For 8 films that contain boron, the electron affinity, band gap and ionisation energy were obtained from HSE06@PBE calculations carried out in GPAW, and the results are compiled below. The crystal structures were not relaxed in these calculations but taken from a prior relaxation with PBEsol.

```
crystal        crystal structure    film  electron affinity (eV)  band gap (eV)  ionisation energy (eV)
AlBN2(11-20)                P3m1   7.1 Å                     2.2           3.68                    5.84
BP(10-10)               wurtzite  11.0 Å                     4.1           1.27                    5.38
InBAsP(100)               Pmn2_1   5.5 Å                     4.6           0.88                    5.46
AlB2N3(11-20)               P3m1   8.2 Å                     2.6           3.65                    6.22
BN(11-20)               wurtzite   5.1 Å                     2.0           5.43                    7.47
BPC2(110)                 P222_1   5.7 Å                     4.2           0.48                    4.72
BAs(110)             zinc blende  11.8 Å                     4.5           0.91                    5.45
Al2BP3(100)                I-4m2   7.2 Å                     4.5           1.02                    5.53
```

Among the crystals listed, BN(11-20) exhibits the highest ionisation energy, at 7.47 eV, while BPC2(110) exhibits the lowest, at 4.72 eV. Crystals with a larger band gap tend to show a higher ionisation energy as well. An exception is provided by BP(10-10) and InBAsP(100): BP(10-10) has the larger band gap (1.27 eV against 0.88 eV), yet its ionisation energy is lower (5.38 eV against 5.46 eV).